Below are distance to the site's neighbours and change in volume per atom for 7 point defects in crystals that contain oxygen. The values were computed with LDA, using Quantum ESPRESSO.

| crystal | crystal structure | defect | mean distance to neighbours (Å) | change in volume (%) |
|---|---|---|---|---|
| CaO | rock salt | 12.5% Ge | 2.60 | 11.344 |
| TiO2 | I4/mmm | 25% In | 2.01 | 7.560 |
| RuO2 | rutile | 25% Cd | 2.16 | 6.524 |
| SrTiO3 | P4mm | 25% Sc | 2.02 | 3.527 |
| Li2NbOsO6 | R3 | Pt-doped, cell of 40 atoms | 2.02 | 1.818 |
| NbBO4 | I4_1/amd | W-doped, cell of 36 atoms | 2.03 | 0.078 |
| WSeO | P-6m2 | 25% Nb | 2.09 | -0.080 |

The largest change in volume per atom belongs to CaO with 12.5% Ge, at 11.344 %. The smallest belongs to WSeO with 25% Nb, at -0.080 %. In this table, change in volume per atom does not follow distance to the site's neighbours in any clear way. The distance to the site's neighbours of TiO2 with 25% In (2.01 Å) is close to that of W-doped NbBO4 (2.03 Å). Their changes in volume per atom differ clearly: 7.560 % against 0.078 %.